## Computed change in volume per atom and distance to the site's neighbours for point defects in crystals that contain gallium

Using the unnamed code with r2SCAN, the change in volume per atom and distance to the site's neighbours were computed for 9 point defects in crystals that contain gallium. The table below summarises the results.

| crystal | crystal structure | defect | change in volume (%) | mean distance to neighbours (Å) |
|---|---|---|---|---|
| GaInCu2Te4 | I-4 | Pb-doped, cell of 32 atoms | 2.57 | 2.9867 |
| Al5Ga2Sb2As5 | R3m | Sn-doped, cell of 42 atoms | 1.59 | 2.7525 |
| Ga3Sb2As | I-4m2 | 20% Se | 1.40 | 2.6327 |
| Ga5InAs6 | P3m1 | Ge-doped, cell of 48 atoms | 0.81 | 2.5097 |
| Al2Ga4Sb5As | P3m1 | Sn-doped, cell of 48 atoms | 0.01 | 2.6312 |
| GaAg3 | Cu3Au type | Si-doped, cell of 32 atoms | -0.21 | 2.8708 |
| Ga2O3 | C2/m | 8.33% Ni | -0.66 | 1.9746 |
| NbGaO4 | P2/c | V-doped, cell of 48 atoms | -0.97 | 1.9175 |
| AlGa4P5 | Imm2 | 20% C | -9.11 | 2.0413 |

- The distance to the site's neighbours and the change in volume per atom generally rose together: a larger distance to the site's neighbours mostly went with a larger change in volume per atom.
- Compared with Ga3Sb2As with 20% Se, Si-doped GaAg3 had a larger distance to the site's neighbours, 2.8708 Å against 2.6327 Å, and yet a smaller change in volume per atom, -0.21 % against 1.40 %, contrary to the tendency.
- The distance to the site's neighbours ranged from 1.9175 Å for V-doped NbGaO4 to 2.9867 Å for Pb-doped GaInCu2Te4.